## Summary: formation energy, mean nearest-neighbour distance and density of states near the Fermi level of crystals of four elements

The table lists the formation energy, mean nearest-neighbour distance and density of states near the Fermi level of 7 crystals of four elements, which I calculated with PBEsol in VASP 6.6.1.

| crystal | structure | formation energy (eV/atom) | mean nearest-neighbour distance (Å) | DOS within 0.2 eV of the Fermi level (states/eV per atom) |
|---|---|---|---|---|
| HfTi2MoC4 | C2/m | -0.73 | 2.162 | 0.33 |
| La2TiPtS6 | Fm-3m | -1.26 | 2.533 | 0.41 |
| BaNaTa2O6 | P4/mmm | -2.89 | 2.173 | 0.17 |
| CaCoNiSb2 | I-4m2 | -0.41 | 2.644 | 0.82 |
| Co3NiSi3Ge | R3 | -0.57 | 2.316 | 0.39 |
| Co2NiIrSi4 | Pm | -0.65 | 2.283 | 0.41 |
| TaCo3Ir3Mo | Amm2 | -0.33 | 2.559 | 0.72 |

Crystals with a larger mean nearest-neighbour distance mostly have a higher density of states near the Fermi level as well. BaNaTa2O6 and HfTi2MoC4 go against this. BaNaTa2O6 has the larger mean nearest-neighbour distance of the two (2.173 Å against 2.162 Å), but its density of states near the Fermi level of 0.17 states/eV per atom is lower than the 0.33 states/eV per atom of HfTi2MoC4. The highest density of states near the Fermi level I found is that of CaCoNiSb2 (0.82 states/eV per atom). The lowest density of states near the Fermi level is that of BaNaTa2O6 (0.17 states/eV per atom).